## Change in volume per atom and distance to the site's neighbours for a set of point defects in crystals that contain oxygen

The table lists the change in volume per atom and distance to the site's neighbours of 13 point defects in crystals that contain oxygen. All values were calculated with PET-OMat-S in UPET 0.3.1.

| crystal | crystal structure | defect | change in volume (%) | mean distance to neighbours (Å) |
|---|---|---|---|---|
| Na3BrO | Pm-3m | 25% S | −1.42 | 3.14 |
| HfWO5 | Pmc2_1 | 10% P | −0.05 | 2.45 |
| Ca4ZnO5 | I4/m | 25% Ga | −0.20 | 2.42 |
| AlPO4 | I-4 | Pb-doped, −1% biaxial strain in the (001) plane, cell of 48 atoms | 1.82 | 2.27 |
| HfSiO4 | Cmmm | 12.5% P | 19.63 | 2.21 |
| ZnGa2O4 | spinel | Ge-doped, cell of 28 atoms | 2.74 | 2.12 |
| Ta2O5 | Cmmm | 8.33% Sn | 0.63 | 2.07 |
| Ga2O3 | C2/m | 25% Ni | −0.67 | 2.03 |
| ZrHfO4 | Cmmm | Ti-doped, cell of 24 atoms | −2.35 | 2.01 |
| Mg2ZrO4 | Imma | Ti-doped, cell of 28 atoms | −2.31 | 2.01 |
| IrO2 | P4_2/mnm | Ga-doped, cell of 24 atoms | −0.64 | 2.00 |
| ZrHfTi2O8 | Pmm2 | V-doped, cell of 24 atoms | −0.07 | 1.98 |
| TiO2 | I4/m | Nb-doped, cell of 36 atoms | 1.39 | 1.93 |

The change in volume per atom does not follow the distance to the site's neighbours in any clear way in these data. Among these crystals, the distance to the site's neighbours of Na3BrO with 25% S is largest, at 3.14 Å. The distance to the site's neighbours of Nb-doped TiO2 is smallest, at 1.93 Å.